A table of mean nearest-neighbour distance, density and formation energy for crystals of space group P6_3/mmc that contain zinc

For 7 crystals of space group P6_3/mmc that contain zinc, we calculated the mean nearest-neighbour distance, density and formation energy using PBE as implemented in VASP, and the results are collected here.

| crystal | mean nearest-neighbour distance (Å) | density (g/cm³) | formation energy (eV/atom) |
|---|---|---|---|
| CaZn2 | 2.899 | 4.66 | -0.279 |
| Zn2Ga2O5 | 1.976 | 5.66 | -1.619 |
| ZrZn3 | 2.747 | 7.23 | -0.281 |
| TaZn2 | 2.618 | 11.51 | -0.075 |
| ZnPb3 | 3.367 | 9.97 | 0.117 |
| Zn4AlInO7 | 1.981 | 5.48 | -1.759 |
| ScZn3 | 2.761 | 6.01 | -0.304 |

The formation energy ranges from -1.759 eV/atom for Zn4AlInO7 to 0.117 eV/atom for ZnPb3. As a general tendency, the formation energy is higher in crystals whose mean nearest-neighbour distance is larger. An exception appears for ScZn3 and TaZn2, where ScZn3 has the larger mean nearest-neighbour distance (2.761 Å against 2.618 Å) but a lower formation energy (-0.304 eV/atom against -0.075 eV/atom). Volumes from PBE tend to be slightly larger than measured ones, which makes the densities slightly too low.